## Crystals that contain nickel, calculated Debye temperature, elastic constant C12 and Poisson's ratio

The table lists Debye temperature, elastic constant C12 and Poisson's ratio for 12 crystals that contain nickel, calculated with PET-OMat-S in UPET.

| crystal | elastic Debye temperature (K) | C12 (GPa) | Poisson's ratio |
|---|---|---|---|
| Ni3Au5Sn8 (P-3m1) | 196.8 | 69.8 | 0.3513 |
| Ni2RhRu (P3m1) | 424.4 | 164.8 | 0.3208 |
| NiCuPt (P3m1) | 343.8 | 137.7 | 0.3182 |
| NiAuSnSb (P3m1) | 220.2 | 67.7 | 0.3402 |
| Al3Ni12Hg (P4/mmm) | 419.3 | 150.0 | 0.3221 |
| Cd3Ni (Cu3Au type) | 168.4 | 88.7 | 0.4192 |
| Co5Ni4 (I4/mmm) | 490.9 | 56.2 | 0.2729 |
| YFeNiSi2 (I-4m2) | 531.5 | 75.5 | 0.2341 |
| TiNiSi2 (P4/mmm) | 446.5 | 138.7 | 0.3405 |
| Al4CoNiCu2 (P4/mmm) | 457.2 | 121.5 | 0.3112 |
| Co6Ni2SiGe3 (P3m1) | 316.3 | 221.2 | 0.4043 |
| NiIrRu (P3m1) | 437.7 | 170.3 | 0.2699 |

At 221.2 GPa, the elastic constant C12 of Co6Ni2SiGe3 is the highest elastic constant C12 in the table. At 56.2 GPa, that of Co5Ni4 is the lowest elastic constant C12. No clear link between elastic constant C12 and Poisson's ratio appears in these data. The calculations leave open whether every crystal here can be made. Some exist only on paper.